I calculated the defect formation energy and maximum gap near the Fermi level of 11 point defects in crystals that contain silicon with PBEsol. The program used was GPAW. The results are collected in the table.

\begin{tabular}{lrrrr}
\hline
crystal & crystal structure & defect & defect formation energy (eV) & max. gap near the Fermi level (eV) \\
\hline
SiGe & Imm2 & Ge-on-Si antisite (site 5 of 5), cell of 30 atoms & 0.032 & 0.3 \\
Si2GeSn3N8 & Pm & Sn vacancy (site 2 of 3), cell of 27 atoms & 8.205 & 0.4 \\
Mg2SiSnN4 & Ama2 & Si-on-Sn antisite, cell of 32 atoms & -2.386 & 0.8 \\
SiGe5N8 & F-43m & Ge vacancy (4-fold site), cell of 27 atoms & 8.665 & 1.7 \\
Si3Ge3N8 & R-3m & Ge-on-Si antisite (6-fold site), cell of 28 atoms & 2.428 & 1.7 \\
MgSiO3 & C2/m & O vacancy (next to 1 Mg and 2 Si), cell of 29 atoms & 6.503 & 2.4 \\
Ge2SiN4 & Cc & Si-on-Ge antisite (site 2 of 2), cell of 28 atoms & -2.248 & 2.5 \\
Hf4Ti2SiGeO16 & P-4m2 & O vacancy (site 2 of 4), cell of 23 atoms & 6.131 & 2.8 \\
Si5GeN8 & Pm & H interstitial, cell of 29 atoms & 2.808 & 2.9 \\
SiO2 & I4\_1/amd & O vacancy, cell of 29 atoms & 2.379 & 3.5 \\
Zr2SiGeO8 & P-4m2 & O vacancy (next to 1 Ge and 1 Zr), cell of 23 atoms & 4.105 & 3.8 \\
\hline
\end{tabular}

Among these crystals, the defect formation energy is highest for the Ge vacancy in SiGe5N8, with 8.665 eV. It is lowest for the Si-on-Sn antisite in Mg2SiSnN4, with -2.386 eV. I could not find a clear trend between the defect formation energy and the maximum gap near the Fermi level in this table.